### Calculated formation energy, transverse speed of sound and Young's modulus for crystals that contain gallium

Here we look at 17 crystals that contain gallium. For each one, the table gives the formation energy, transverse speed of sound and Young's modulus as calculated with MACE-MPA-0 using MACE.

\begin{tabular}{lrrr}
\hline
crystal & formation energy (eV/atom) & transverse speed of sound (km/s) & Young's modulus (GPa) \\
\hline
LuAl2GaO6 (R3) & -2.9897 & 3.751 & 235.31 \\
ScGaO3 (R3) & -2.7333 & 3.905 & 184.75 \\
Mg6ScAl2GaO12 (Pm) & -2.7313 & 3.299 & 99.47 \\
Li3GaIn2O6 (C2/m) & -1.9114 & 3.059 & 128.69 \\
GaCuO2 (P6\_3/mmc) & -1.4652 & 2.912 & 134.74 \\
Sc3AlGaN5 (Cm) & -1.3731 & 4.905 & 286.55 \\
GaIn3Cu4O8 (P2/m) & -1.3031 & 2.478 & 101.21 \\
AlGa2N3 (P3m1) & -0.8395 & 4.443 & 249.85 \\
ScAlGa2N4 (Cmmm) & -0.7783 & 4.386 & 273.33 \\
AlGa2P3 (P3m1) & -0.4958 & 3.484 & 107.70 \\
ScHfAlGa (Imma) & -0.4235 & 2.837 & 142.59 \\
AlGaIn2As4 (P-42m) & -0.3112 & 2.278 & 66.59 \\
Ti2GaCu (I4/mmm) & -0.2964 & 2.725 & 122.19 \\
V12Ga3Si (Fm-3) & -0.2618 & 2.389 & 102.30 \\
GaFeCo2 (Heusler) & -0.2343 & 3.336 & 248.40 \\
AlGa2InSb4 (Cm) & -0.1477 & 2.147 & 59.89 \\
Ga2In3Sb5 (R3m) & -0.1223 & 1.924 & 52.06 \\
\hline
\end{tabular}

One trend stands out: when the Young's modulus is higher, the transverse speed of sound is in most cases higher too. Exceptions do occur, such as ScHfAlGa compared with AlGa2P3. With 142.59 GPa against 107.70 GPa, ScHfAlGa has the higher Young's modulus, but its transverse speed of sound (2.837 km/s) is lower than that of AlGa2P3 (3.484 km/s). A second exception appears when we compare Ti2GaCu with Mg6ScAl2GaO12. Of the two, Ti2GaCu has the higher Young's modulus (122.19 GPa against 99.47 GPa), yet its transverse speed of sound is lower than that of Mg6ScAl2GaO12 (2.725 km/s against 3.299 km/s). Splitting the table into two groups helps. Those that contain nitrogen, 3 crystals in all, average 4.578 km/s in transverse speed of sound, compared with 2.895 km/s for the rest.